For 18 crystals of 5 elements, the band gap and mean nearest-neighbour distance given here were calculated with PBEsol, using VASP. The mean atomic mass is included for comparison. It follows from the formula and was not calculated. These results do not establish that every crystal listed can be made. Some of them are known only from calculations.

| crystal | structure | band gap (eV) | mean nearest-neighbour distance (Å) | mean atomic mass (u) |
|---|---|---|---|---|
| Li2SiSnCO7 | P2_1/m | 3.323 | 1.606 | 24 |
| KSrZrNbO6 | P4_2/mmc | 2.308 | 2.168 | 41 |
| SiGeSnCO8 | Imm2 | 2.024 | 1.580 | 30 |
| K2NaTaNb2O9 | Pm | 1.945 | 2.075 | 41 |
| MgZn2Al3Sb3Te3 | Cm | 1.378 | 2.648 | 82 |
| Sc6Al3GaIn2N12 | P-1 | 1.286 | 2.152 | 34 |
| Mg2ZnCdS2O2 | Pm | 1.233 | 2.095 | 40 |
| Cs4Li2GaInCl12 | I4/mmm | 0.910 | 2.634 | 58 |
| AlGa2InAs3P | Pm | 0.684 | 2.434 | 67 |
| AlGa3SbAs2P | Pm | 0.393 | 2.435 | 67 |
| Sr5CaGeSnO2 | Amm2 | 0.000 | 2.657 | 70 |
| Na2NbAg4BiTe8 | Amm2 | 0.000 | 2.741 | 113 |
| BaSrZrRuO6 | Pmmm | 0.000 | 2.166 | 51 |
| RbKInCuCl6 | F-43m | 0.000 | 2.674 | 52 |
| Cs2GeSnBr4Cl2 | Pmmm | 0.000 | 2.957 | 85 |
| SrCaHfMnO6 | Pmmm | 0.000 | 2.074 | 46 |
| AlGaIn2AsN3 | P3m1 | 0.000 | 2.042 | 55 |
| AlIn5SbAs3P2 | Cm | 0.000 | 2.558 | 84 |

In general, the mean atomic mass tends to be higher where the mean nearest-neighbour distance is larger, though not in every case. Not every pair follows the pattern. For KSrZrNbO6 and AlGaIn2AsN3, the mean nearest-neighbour distances are 2.168 Å and 2.042 Å, so KSrZrNbO6 has the larger mean nearest-neighbour distance, yet the mean atomic masses are 41 u and 55 u, and the mean atomic mass of KSrZrNbO6 is the lower one. The mean nearest-neighbour distance is largest for Cs2GeSnBr4Cl2 and smallest for SiGeSnCO8, with values of 2.957 Å and 1.580 Å.